We calculate the formation energy and mean nearest-neighbour distance of 17 crystals that contain cobalt with vdW-DF-cx, running SIESTA, and collect the results in this table. The mean atomic mass column needs only the formula of each crystal, not a calculation.

```
crystal,structure,mean atomic mass (u),formation energy (eV/atom),mean nearest-neighbour distance (Å)
MgCoF4,Cmmm,26.54,-2.713,2.02
MgCoO2,P3m1,28.81,-1.702,1.97
Co4Si3Ge,R3,49.08,-0.541,2.33
TiCo6Si2Ge4,P-6m2,57.55,-0.416,2.40
ZrCo6Si2Ge4,P-6m2,60.89,-0.455,2.41
NbCo6Si2Ge4,P-6m2,61.01,-0.370,2.41
HfCo6Si2Ge4,P-6m2,67.60,-0.432,2.41
Co7Ir,Fmmm,75.59,0.044,2.45
Co6NiPt,P4/mmm,75.92,-0.004,2.47
CoPtSi2,Pmc2_1,77.55,-0.634,2.31
CoAgAs4,P2_1/c,77.75,0.006,2.39
CoMo2,Fmmm,83.61,0.038,2.54
CoAgPdSn,Pm,97.98,0.006,2.71
CoPt3Si3Ge,Pm,100.13,-0.597,2.39
CoNiSn8,C222,106.73,-0.068,2.70
CoAgSb4,P2_1/c,108.97,0.045,2.56
CoRuSn8,I-4c2,110.97,-0.059,2.72
```

- At 0.045 eV/atom, the formation energy of CoAgSb4 is the highest in the table. MgCoF4 sits at the other end with −2.713 eV/atom.
- As a rule, though not without exceptions, the mean nearest-neighbour distance is larger where the formation energy is higher.
- Co7Ir breaks the pattern relative to CoRuSn8. Its formation energy is higher (0.044 eV/atom against −0.059 eV/atom), while its mean nearest-neighbour distance is smaller (2.45 Å against 2.72 Å).
- A further exception involves CoAgAs4 and ZrCo6Si2Ge4. CoAgAs4 has the higher formation energy (0.006 eV/atom against −0.455 eV/atom), but its mean nearest-neighbour distance is smaller (2.39 Å against 2.41 Å).
- The series TiCo6Si2Ge4 −0.416 eV/atom, ZrCo6Si2Ge4 −0.455 eV/atom, HfCo6Si2Ge4 −0.432 eV/atom replaces one element by the next one down its group, and the formation energy changes direction along the way.